# Aluminium vacancies: maximum atomic spin moment and gap between filled and empty levels

Below are maximum atomic spin moment and gap between filled and empty levels of 6 aluminium vacancies. All values were calculated with revTPSS in VASP 6.6.1. Structures had been relaxed with PBEsol before these calculations.

| crystal | crystal structure | defect | max. spin moment of an atom (μB) | gap between filled and empty levels (eV) |
|---|---|---|---|---|
| Al4GaInN6 | Cm | Al vacancy (site 4 of 4), cell of 35 atoms | 0.44 | 0.00 |
| YAl3O6 | R3 | Al vacancy (site 2 of 3), cell of 39 atoms | 0.33 | 0.00 |
| Al3GaO6 | R3 | Al vacancy (site 3 of 3), cell of 39 atoms | 0.36 | 0.00 |
| Sc2AlGaO6 | R3 | Al vacancy, cell of 39 atoms | 0.38 | 0.03 |
| SrAl2B2O7 | R32 | Al vacancy, cell of 35 atoms | 0.85 | 0.05 |
| RbKAl2F8 | Cmmm | Al vacancy, cell of 23 atoms | 0.50 | 1.47 |

A larger gap between filled and empty levels is mostly found in crystals whose maximum atomic spin moment is larger. The trend fails for the Al vacancy in Al4GaInN6 against the Al vacancy in Sc2AlGaO6. Maximum atomic spin moment: 0.44 μB and 0.38 μB. Gap between filled and empty levels: 0.00 eV and 0.03 eV. So the Al vacancy in Al4GaInN6 has the larger maximum atomic spin moment, yet its gap between filled and empty levels is smaller.